Take 6 crystals of four elements. Their density and mean nearest-neighbour distance, as listed below, were obtained from r2SCAN+rVV10 calculations in the unnamed plane-wave code. The mean atomic mass is not a calculated result. It follows directly from the formula.

| crystal | structure | mean atomic mass (u) | density (g/cm³) | mean nearest-neighbour distance (Å) |
|---|---|---|---|---|
| ZnHg2SeS2 | P3m1 | 101.61 | 6.90 | 2.469 |
| KLaRu2O6 | Amm2 | 47.61 | 6.54 | 2.073 |
| Sr2NbSnO6 | P4/mmm | 48.29 | 6.05 | 2.188 |
| AlGa3Sb3As | Amm2 | 84.54 | 5.17 | 2.563 |
| LaGaB2O6 | R3 | 32.62 | 4.75 | 1.541 |
| Al2B4AsN5 | Cm | 20.18 | 2.69 | 1.556 |

AlGa3Sb3As has the largest mean nearest-neighbour distance here, 2.563 Å. LaGaB2O6 has the smallest, 1.541 Å. The mean atomic mass and the mean nearest-neighbour distance tend to move together. A higher mean atomic mass usually comes with a larger mean nearest-neighbour distance. There can be exceptions. Compare ZnHg2SeS2 with AlGa3Sb3As. The mean atomic mass is 101.61 u for ZnHg2SeS2 and 84.54 u for AlGa3Sb3As. The mean nearest-neighbour distance is 2.469 Å for ZnHg2SeS2 and 2.563 Å for AlGa3Sb3As. So here the trend breaks, since the mean nearest-neighbour distance of ZnHg2SeS2 is smaller.